## Crystals that contain nickel, calculated bulk modulus, formation energy and shear modulus

The table below lists the bulk modulus, formation energy and shear modulus of 16 crystals that contain nickel, calculated with r2SCAN in the unnamed plane-wave code.

| crystal | bulk modulus (GPa) | formation energy (eV/atom) | shear modulus (GPa) |
|---|---|---|---|
| SrNiBr6 (R-3m) | 12.98 | −1.16 | 7 |
| AlNi2AgTe4 (I-42m) | 60.63 | −0.18 | 12 |
| Sr2TiTaNi2As4 (C222) | 74.34 | −0.88 | 29 |
| SrTiNiAs2 (I-4m2) | 70.84 | −1.02 | 30 |
| GaNiCu (P3m1) | 147.35 | −0.01 | 45 |
| AlNiCu2 (F-43m) | 168.40 | −0.27 | 45 |
| TaAlNiRu (P4mm) | 206.76 | −0.48 | 63 |
| Ti4NiPt3Ge4 (P-43m) | 164.30 | −0.91 | 73 |
| Ni2BC (C2/m) | 232.37 | 0.16 | 77 |
| HfTiNi2Sn2 (Pmn2_1) | 137.06 | −0.63 | 81 |
| MnAlNiRh (Pmmm) | 178.70 | −0.66 | 86 |
| Ni3Pd (Cu3Au type) | 204.96 | 0.04 | 89 |
| Al6Ni3PtRu2 (P4/mmm) | 192.35 | −0.77 | 98 |
| NiCuRu (P3m1) | 227.28 | 0.20 | 98 |
| GaNi5P (P4/mmm) | 207.22 | −0.45 | 100 |
| Al4Ni3Ru (P4/mmm) | 187.65 | −0.72 | 103 |

At the top of the range for shear modulus was Al4Ni3Ru with 103 GPa. At the bottom was SrNiBr6 with 7 GPa. In most cases, the crystals with the higher bulk modulus also showed the higher shear modulus. Ni2BC and Al4Ni3Ru went against the tendency. The bulk modulus was higher for Ni2BC (232.37 GPa) than for Al4Ni3Ru (187.65 GPa), while the shear modulus of Ni2BC (77 GPa) was lower than that of Al4Ni3Ru (103 GPa). Averaged over the 3 crystals that contain strontium, the shear modulus was 22 GPa. For the remaining crystals the mean was 75 GPa.